### Defect formation energy and maximum shift of a host atom of point defects in crystals that contain phosphorus

The table lists the defect formation energy and maximum shift of a host atom of 12 point defects in crystals that contain phosphorus, all calculated with SevenNet-l3i5+D3(BJ) in SevenNet.

| crystal | crystal structure | defect | defect formation energy (eV) | max. shift of a host atom (Å) |
|---|---|---|---|---|
| Ga6Sb2As3P | Pmm2 | Ga vacancy (site 5 of 6), cell of 23 atoms | 1.8 | 0.87 |
| Ga5InP6 | Cm | P vacancy (site 5 of 6), cell of 23 atoms | 1.8 | 0.48 |
| AlIn3P4 | P-43m | Al-on-P antisite, cell of 32 atoms | 2.2 | 0.27 |
| In3AsP2 | I-4m2 | In vacancy (next to 4 P), cell of 29 atoms | 2.9 | 0.22 |
| MgTi2P2O10 | P2_1/c | Ti interstitial, cell of 31 atoms | -0.4 | 0.22 |
| GaIn5Sb2P4 | C222 | In vacancy (site 3 of 3), cell of 23 atoms | 2.9 | 0.21 |
| BaSrPI | R3m | Ba vacancy, cell of 27 atoms | 3.6 | 0.19 |
| AlIn4Sb2P3 | R3m | Al-on-In antisite (site 2 of 4), cell of 30 atoms | -0.5 | 0.19 |
| CsPH2O4 | P2_1/m | Cs vacancy, cell of 31 atoms | 5.1 | 0.18 |
| Al7GaAs4P4 | Pmm2 | As-on-P antisite (next to 4 Al), cell of 32 atoms | 0.3 | 0.08 |
| Al2AsP | P-4m2 | As-on-P antisite, cell of 32 atoms | 0.3 | 0.08 |
| NaPdPSe4 | I4/mcm | P-on-Pd antisite, cell of 28 atoms | 1.1 | 0.07 |

For these crystals, there is no evident connection between the maximum shift of a host atom and the defect formation energy. Averaged over the 4 crystals that contain aluminium, the defect formation energy comes to 0.6 eV. For the remaining crystals the mean is 2.4 eV. Each defect is neutral, and its energy assumes that atoms are exchanged with the pure elements.